Crystals that contain zinc compared by band gap and effective hole mass

The table lists the band gap and effective hole mass of 7 crystals that contain zinc, calculated with PBEsol in VASP. The mean atomic masses are determined by the formulas, not by the calculations.

```
crystal        structure  band gap (eV)  hole mass (mₑ)  mean atomic mass (u)
MgZn2S3           Pmn2_1          2.345            0.48                  41.9
Zn3Be3Se5S          P3m1          2.032            0.40                  54.2
MgZn3Se4           P-43m          1.472            0.27                  67.0
MgZn3O4            I-42m          1.261            0.61                  35.6
Zn3CdSe2S2           R3m          1.207            0.26                  66.3
Zn4AlGaAg2Se8       Amm2          0.839            0.22                  75.4
Zn2AlCuTe4          Ama2          0.645            0.20                  91.5
```

The band gap ranges from 0.645 eV for Zn2AlCuTe4 to 2.345 eV for MgZn2S3. There is a general tendency for the band gap to be larger where the effective hole mass is larger. The tendency does not hold for MgZn3O4 and Zn3Be3Se5S. The effective hole mass of MgZn3O4, 0.61 mₑ, is larger than that of Zn3Be3Se5S, 0.40 mₑ, but its band gap, 1.261 eV, is smaller than the 2.032 eV of Zn3Be3Se5S. Among the 3 crystals that contain sulfur, the band gap averages 1.861 eV, and among the others it averages 1.054 eV.

Such calculations leave open whether all these crystals can be made. Several of them exist only on paper.